# Elastic constant C13, effective electron mass, Young's modulus and elastic constant C11 in a set of crystals that contain chlorine

Listed here are 13 crystals that contain chlorine together with their elastic constant C13, effective electron mass, Young's modulus and elastic constant C11, each value having been calculated at the PBE level in VASP.

```
crystal     structure  C13 (GPa)  electron mass (mₑ)  Young's modulus (GPa)  C11 (GPa)
Cs2GaAgCl6      P-3m1          1                 0.7                     11       19.7
CsLiBrCl       P4/nmm          6                 0.4                     16       22.6
CsSnBr2Cl      P4/mmm          8                 0.1                     24       44.0
KSrCl3         P4/mbm         10                 0.5                     23       26.8
Na3I2Cl         P-3m1         12                 0.3                     24       29.1
Ca6BiPCl6      P4/mmm         12                 0.5                     56       79.5
Tl3BrCl2        P-6m2         14                 0.3                     15       20.8
LiCuCl2          P3m1         23                 0.4                     27       49.7
NaAgCl2          R-3m         24                 0.4                     20       44.4
InAgPCl          P3m1         25                 0.1                     44       70.6
GaCuPCl           R3m         26                 0.2                     72      110.0
Ca2ClF3           R3m         29                 0.6                     55       92.7
Ag3Br2Cl        P-3m1         35                 0.2                     22       50.6
```

At the upper end of the range of elastic constants C11 stands GaCuPCl with 110.0 GPa, and at the lower end Cs2GaAgCl6 with 19.7 GPa. As a rule, those crystals whose Young's modulus is higher also have an elastic constant C11 that is higher. Not every crystal fits. CsSnBr2Cl has a higher Young's modulus than Ag3Br2Cl (24 GPa against 22 GPa), but a lower elastic constant C11 (44.0 GPa against 50.6 GPa). Those 3 crystals in the table that contain phosphorus average 86.7 GPa in elastic constant C11, while the others average 40.0 GPa.